The electron affinity and surface energy of 14 films with (11-20) faces were determined by PBEsol calculations in GPAW and are presented below.

```
crystal            crystal structure   film  electron affinity (eV)  surface energy (J/m²)
BaAgBi(11-20)               P6_3/mmc  9.8 Å                    3.20                    0.7
AgBiS2(11-20)                   R-3m  4.1 Å                    3.21                    0.2
MgZn3S4(11-20)                  P3m1  9.6 Å                    3.44                    0.5
Y2CoAgSb2(11-20)                 R3m  9.1 Å                    3.48                    1.2
ZnS(11-20)                    P6_3mc  7.6 Å                    3.54                    0.5
AlAuTe2(11-20)                   R3m  4.5 Å                    3.54                    0.1
PbHCl(11-20)                P6_3/mmc  7.8 Å                    3.57                    0.1
ZrSiC2(11-20)                   P3m1  6.6 Å                    3.70                    1.4
ZnHgS2(11-20)                   P3m1  5.9 Å                    4.15                    0.3
Ti2Pt2SiGe(11-20)                R3m  8.3 Å                    4.19                    2.2
Hg3Te2Se(11-20)                 P3m1  6.8 Å                    4.30                    0.2
InCuO2(11-20)                   R-3m  6.6 Å                    4.40                    0.9
InAuSe2(11-20)                   R3m  6.5 Å                    4.60                    0.3
Zr2HfS6(11-20)                 P-3m1  9.4 Å                    5.07                    0.2
```

No consistent trend connects the surface energy with the electron affinity in the present data.